### Calculated density and net spin moment per atom of crystals that contain vanadium

The table collects PBE+D3(BJ) results from GPAW for the density and net spin moment per atom of 9 crystals that contain vanadium.

| crystal | density (g/cm³) | net moment per atom (μB) |
|---|---|---|
| VTeSe (R3m) | 6.6 | 0.267 |
| VF4 (Cmmm) | 3.1 | 0.200 |
| VPtTe2Se2 (Cm) | 8.4 | 0.161 |
| HfVSnTe6 (P3m1) | 7.4 | 0.155 |
| VSbTe4 (P-6m2) | 7.1 | 0.152 |
| HfTaVTe6 (P3m1) | 8.4 | 0.141 |
| V2WMoS8 (P3m1) | 5.2 | 0.132 |
| Nb2VWS8 (P3m1) | 5.2 | 0.075 |
| VW2MoS8 (P3m1) | 6.2 | 0.067 |

No consistent trend links the net spin moment per atom to the density among the crystals listed. The largest net spin moment per atom belongs to VTeSe, with 0.267 μB. At the other end, the net spin moment per atom of VW2MoS8 is smallest, with 0.067 μB.